Calculated maximum zone-centre phonon frequency without LO shift, Debye temperature, minimum optical phonon frequency and longitudinal speed of sound for crystals that contain titanium

The maximum zone-centre phonon frequency without LO shift, Debye temperature, minimum optical phonon frequency and longitudinal speed of sound given here for 12 crystals that contain titanium are results of PET-OMAD-S calculations carried out with UPET 0.3.1.

```
crystal	max. phonon at Γ, no LO shift (cm⁻¹)	elastic Debye temperature (K)	min. optical phonon at Γ (cm⁻¹)	longitudinal speed of sound (km/s)
TiCdBi2 (R3m)	183.4	101.42	51.75	2.491
Ti2PtW (P4/mmm)	265.5	314.84	120.31	4.702
Ti2CuAu (P4mm)	294.2	350.91	133.74	4.848
HfTiB2 (R-3m)	525.3	440.13	219.48	5.578
HfTiTaN3 (P3m1)	584.3	513.00	107.00	6.217
HfTi2MoSi8 (Pm)	444.3	523.15	119.01	6.664
TiV2N (P4/nmm)	636.5	515.98	114.06	7.006
TiNbSi3Ge (C2)	389.6	590.68	151.01	7.160
BaTiO3 (cubic perovskite)	453.8	600.07	-190.55	7.176
Ti2Ta2VC5 (R-3m)	707.5	655.11	93.08	7.326
Ti4Mo3N7 (C2/m)	637.0	656.91	120.43	7.903
Ti2VCN2 (P-3m1)	683.7	857.02	165.26	9.423
```

A tendency is seen for the maximum zone-centre phonon frequency without LO shift to be higher in crystals whose longitudinal speed of sound is higher. This does not hold for TiNbSi3Ge and HfTiB2. The longitudinal speed of sound of TiNbSi3Ge is higher, 7.160 km/s against 5.578 km/s, while its maximum zone-centre phonon frequency without LO shift is lower, 389.6 cm⁻¹ against 525.3 cm⁻¹. BaTiO3 and HfTiTaN3 also run counter to the tendency, since for BaTiO3 a higher longitudinal speed of sound (7.176 km/s vs. 6.217 km/s for HfTiTaN3) is accompanied by a lower maximum zone-centre phonon frequency without LO shift (453.8 cm⁻¹ vs. 584.3 cm⁻¹ for HfTiTaN3). Among the crystals listed, the maximum zone-centre phonon frequency without LO shift is highest for Ti2Ta2VC5 at 707.5 cm⁻¹ and lowest for TiCdBi2 at 183.4 cm⁻¹. Averaged over the 3 crystals that contain vanadium, the maximum zone-centre phonon frequency without LO shift is 675.9 cm⁻¹. Over the other crystals it is 419.7 cm⁻¹. Imaginary phonon frequencies are listed as negative values. Where one occurs, the structure is not stable in the form given.